# Crystals that contain selenium: calculated band gaps

Calculations with mBJ in VASP 6.6.1 have given us the band gaps of 8 crystals that contain selenium, which are set out in the table below. Before these calculations, the crystal structures had been relaxed with LDA. No calculation stands behind the mean atomic mass, which we obtained from the formula of each crystal.

| crystal | band gap (eV) | mean atomic mass (u) |
|---|---|---|
| Na2H2SeO (Pm) | 3.75 | 24 |
| GeSeS (Pc) | 2.12 | 61 |
| ZnSe (zinc blende) | 2.99 | 72 |
| MgSe (zinc blende) | 4.20 | 52 |
| Hg2SnSe4 (I-4) | 0.90 | 119 |
| ZnCdSeS (R3m) | 2.73 | 72 |
| Pb3SeS2 (P-3m1) | 0.86 | 127 |
| Cd4Se3S (Cm) | 2.20 | 90 |

The table suggests that a larger band gap goes, more often than not, with a lower mean atomic mass. Against this trend, ZnSe combines a larger band gap than GeSeS (2.99 eV versus 2.12 eV) with a mean atomic mass that is higher (72 u versus 61 u). The largest band gap in the table belongs to MgSe (4.20 eV), and the smallest to Pb3SeS2 (0.86 eV).